Table of mean nearest-neighbour distance and work function for films that contain zirconium

This table holds the mean nearest-neighbour distance and work function of 9 films that contain zirconium. The numbers come from PBEsol calculations run in VASP 6.6.1.

| crystal | crystal structure | film | mean nearest-neighbour distance (Å) | work function (eV) |
|---|---|---|---|---|
| Sc3Zr3Al2(111) | – | 10 Å, Zr at the surface | 2.9648 | 4.1 |
| ZrHf3Al4(110) | – | 12 Å, Zr at the surface | 2.7219 | 3.1 |
| ZrHf2TiSi4(100) | – | 7 Å, Zr at the surface | 2.4993 | 3.6 |
| Zr2Fe(101) | I4/mcm | 6.3 Å | 2.4893 | 3.9 |
| ZrHfN2(010) | C2/m | 6.4 Å | 2.1431 | 3.3 |
| ZrMo2N3(010) | Cmc2_1 | 15.0 Å | 2.1425 | 4.1 |
| ZrHfTiN3(010) | Imm2 | 6.7 Å | 2.1414 | 2.5 |
| ZrTiN2(010) | C2/m | 4.7 Å | 2.0946 | 3.1 |
| ZrB12(001) | Fm-3m | 3.7 Å | 1.7470 | 6.0 |

The work function is largest for ZrB12(001) (6.0 eV) and smallest for ZrHfTiN3(010) (2.5 eV). In this table, mean nearest-neighbour distance and work function show no clear relation. 4 crystals in the table contain hafnium. Their mean work function is 3.1 eV. For the others, the mean is 4.2 eV.